The band gaps given here for 6 crystals of space group P2_1/c that contain carbon come from HSE06+D3(BJ) calculations in the unnamed code. All calculations use structures relaxed earlier with r2SCAN+D3(BJ). Mean atomic mass is derived from composition and is not a calculated result.

```json
[
  {"crystal": "CdH6C2", "mean atomic mass (u)": 16, "band gap (eV)": 4.86},
  {"crystal": "SnH20Se2C8Cl4", "mean atomic mass (u)": 15, "band gap (eV)": 3.70},
  {"crystal": "ZnH6C2", "mean atomic mass (u)": 11, "band gap (eV)": 5.52},
  {"crystal": "CuH6C2", "mean atomic mass (u)": 10, "band gap (eV)": 0.00},
  {"crystal": "CaH6C2", "mean atomic mass (u)": 8, "band gap (eV)": 4.56},
  {"crystal": "MgH6C2", "mean atomic mass (u)": 6, "band gap (eV)": 4.88}
]
```

Knowing the band gap says little here about the mean atomic mass. Similar band gap does not imply similar mean atomic mass: CdH6C2 and MgH6C2 have 4.86 eV and 4.88 eV but 16 u and 6 u. ZnH6C2 has the largest band gap in the table (5.52 eV), CuH6C2 the smallest band gap (0.00 eV).